## Formation energy and mean nearest-neighbour distance of crystals that contain titanium

Calculated values of the formation energy and mean nearest-neighbour distance for 11 crystals that contain titanium are summarized below. The calculations used PBEsol as implemented in VASP 6.6.1. The column for the mean atomic mass is derived from the formula rather than from the calculations.

```json
[
  {"crystal": "LiTiCrO4", "structure": "Imma", "formation energy (eV/atom)": -2.5898, "mean atomic mass (u)": 24, "mean nearest-neighbour distance (Å)": 1.952},
  {"crystal": "CaTi4O8", "structure": "R-3m", "formation energy (eV/atom)": -3.0878, "mean atomic mass (u)": 28, "mean nearest-neighbour distance (Å)": 2.015},
  {"crystal": "HfTi2VN4", "structure": "Pmm2", "formation energy (eV/atom)": -1.6746, "mean atomic mass (u)": 48, "mean nearest-neighbour distance (Å)": 2.107},
  {"crystal": "ZrTi2N3", "structure": "Cmmm", "formation energy (eV/atom)": -1.8875, "mean atomic mass (u)": 38, "mean nearest-neighbour distance (Å)": 2.131},
  {"crystal": "Ti8SeC2S", "structure": "C222", "formation energy (eV/atom)": -0.5345, "mean atomic mass (u)": 43, "mean nearest-neighbour distance (Å)": 2.148},
  {"crystal": "HfTiNbWN4", "structure": "P2/m", "formation energy (eV/atom)": -1.3106, "mean atomic mass (u)": 70, "mean nearest-neighbour distance (Å)": 2.155},
  {"crystal": "HfTi2MoC4", "structure": "C2/m", "formation energy (eV/atom)": -0.7308, "mean atomic mass (u)": 52, "mean nearest-neighbour distance (Å)": 2.162},
  {"crystal": "Ti2GaCuS6", "structure": "R3", "formation energy (eV/atom)": -0.9394, "mean atomic mass (u)": 42, "mean nearest-neighbour distance (Å)": 2.359},
  {"crystal": "HfTiCu2Ge2", "structure": "Cmcm", "formation energy (eV/atom)": -0.5281, "mean atomic mass (u)": 83, "mean nearest-neighbour distance (Å)": 2.550},
  {"crystal": "Ti3Ru7W3", "structure": "R3m", "formation energy (eV/atom)": 0.0183, "mean atomic mass (u)": 108, "mean nearest-neighbour distance (Å)": 2.573},
  {"crystal": "HfTiCuAs3", "structure": "Pmm2", "formation energy (eV/atom)": -0.6421, "mean atomic mass (u)": 86, "mean nearest-neighbour distance (Å)": 2.609}
]
```

As a rule, though not without exceptions, the crystals with the larger mean nearest-neighbour distances also show the higher formation energies. An example that departs from the trend is Ti2GaCuS6. Its mean nearest-neighbour distance of 2.359 Å lies above the 2.148 Å of Ti8SeC2S, yet its formation energy is lower: -0.9394 eV/atom against -0.5345 eV/atom. The mean nearest-neighbour distance hardly distinguishes ZrTi2N3 from Ti8SeC2S, with 2.131 Å and 2.148 Å. Their formation energies, however, are -1.8875 eV/atom and -0.5345 eV/atom. These results do not indicate whether the crystals can all be made. Some of them have so far existed only on paper.